### Bulk modulus and volume per atom for crystals of space group Pm-3m

Below you will find 13 crystals of space group Pm-3m. Their bulk modulus and volume per atom were computed with PBE in SIESTA 5.4.2. Unlike the other columns, the mean atomic mass is taken from the formula and not from the calculations.

| crystal | bulk modulus (GPa) | mean atomic mass (u) | volume per atom (Å³) |
|---|---|---|---|
| K3AuO | 23 | 66 | 29.70 |
| Sc3TlC | 98 | 70 | 18.98 |
| Sc3InC | 98 | 52 | 18.97 |
| Li4IBr3 | 26 | 49 | 22.56 |
| Ta4N | 249 | 148 | 15.85 |
| Sb | 56 | 122 | 30.88 |
| La3AlC | 57 | 91 | 28.64 |
| Sc3AlC | 99 | 35 | 18.42 |
| Na4H3F | 28 | 14 | 13.82 |
| Na3AuO | 37 | 56 | 19.67 |
| Cs3KCl4 | 16 | 72 | 41.32 |
| K4H3Br | 14 | 30 | 29.39 |
| Sc3GaC | 100 | 43 | 18.04 |

- The largest volume per atom in the table belongs to Cs3KCl4 (41.32 Å³). The smallest volume per atom belongs to Na4H3F (13.82 Å³).
- On the whole, a larger volume per atom goes with a lower bulk modulus in this table. Expect some exceptions.
- Not every pair follows this. For Sc3TlC the volume per atom is 18.98 Å³ and the bulk modulus is 98 GPa. For Na4H3F they are 13.82 Å³ and 28 GPa. So the larger volume per atom here comes with the higher bulk modulus.
- Crystals that contain potassium (3 of them) have a mean volume per atom of 33.47 Å³, whereas the other crystals average 20.58 Å³.
- Do not expect a monotonic group trend in volume per atom here. The series is Sc3AlC 18.42 Å³, Sc3GaC 18.04 Å³, Sc3InC 18.97 Å³, Sc3TlC 18.98 Å³.

Keep in mind that PBE usually overestimates volumes a little, so its densities are slightly too low.